### Mean nearest-neighbour distance, density of states near the Fermi level and density computed for crystals that contain silicon

For 14 crystals that contain silicon, the table reports mean nearest-neighbour distance, density of states near the Fermi level and density as obtained from calculations with AM05. These calculations were carried out in SIESTA. The mean atomic mass requires no calculation beyond the formula of each crystal.

```
crystal,structure,mean atomic mass (u),mean nearest-neighbour distance (Å),DOS within 0.2 eV of the Fermi level (states/eV per atom),density (g/cm³)
Ni3Si,Cu3Au type,51.0,2.45,0.6,8.2
CoPd3SiGe3,Pm,78.0,2.41,0.3,8.8
ZrHfSiB,P4/mmm,77.2,2.54,0.4,7.8
MgSiAs2,P3m1,50.6,2.40,0.2,3.4
PdPtSiGe,P2_1/m,100.6,2.46,0.3,10.8
Cu2Si,P-62m,51.7,2.44,0.2,7.3
SiGe,NiAs type,50.4,2.61,0.4,4.7
WSi2,fluorite,80.0,2.52,0.8,8.1
CdSiN2,R-3m,42.1,1.81,0.2,4.6
RuSi2,fluorite,52.4,2.44,0.7,5.8
Pd3Si2,P-6m2,75.1,2.49,0.4,8.2
GaSi,I-4m2,48.9,2.58,0.4,4.9
VSi2,Fddd,35.7,2.46,0.5,4.8
Ni2Pd2Si3Ge,Pm,60.9,2.34,0.3,7.5
```

Across the table, the density is highest for PdPtSiGe and lowest for MgSiAs2. The two values are 10.8 g/cm³ and 3.4 g/cm³. In most cases, a higher mean atomic mass goes with a higher density. A counterexample is found in MgSiAs2 and VSi2. With 50.6 u against 35.7 u, MgSiAs2 has the higher mean atomic mass. With 3.4 g/cm³ against 4.8 g/cm³, its density is still lower than that of VSi2. Although the atoms of MgSiAs2 are heavier than those of VSi2, MgSiAs2 is less dense. The reason is its volume per atom of 24.521 Å³, compared with 12.406 Å³. Density is mean atomic mass divided by this volume. Crystals that contain palladium number 4 in this table. Their mean density is 8.8 g/cm³, compared with 6.0 g/cm³ for the others. The mean atomic mass is almost identical for Ni3Si (51.0 u) and MgSiAs2 (50.6 u). The density, by contrast, is 8.2 g/cm³ for Ni3Si and 3.4 g/cm³ for MgSiAs2.